Here are 7 crystals of space group Pm that contain silver. The columns show lattice parameter b, lattice parameter c and density. These are calculated values. The method is PBE+D3(BJ), and the program is CP2K 2026.2.

```
crystal   b (Å)   c (Å)  density (g/cm³)
Cu2AgSn   4.411  5.8035            9.312
InCu2Ag   4.440  5.7378            9.500
CuAg5Ge2  4.584  5.7837            9.503
In2CuAg5  4.690  5.8928            9.969
CuAg5Bi2  4.713  6.0408           10.881
CuAg5Sn2  4.728  5.9496            9.731
CuAg5Sb2  4.737  5.9358            9.588
```

Compare the density with the lattice parameter c. Crystals with a higher density mostly have a larger lattice parameter c too. This is a tendency, not a rule. Not every pair fits. InCu2Ag has the higher density, 9.500 g/cm³ compared with 9.312 g/cm³ for Cu2AgSn. Its lattice parameter c, 5.7378 Å, is smaller than the 5.8035 Å of Cu2AgSn. Among these crystals, CuAg5Bi2 has the largest lattice parameter c. InCu2Ag has the smallest one.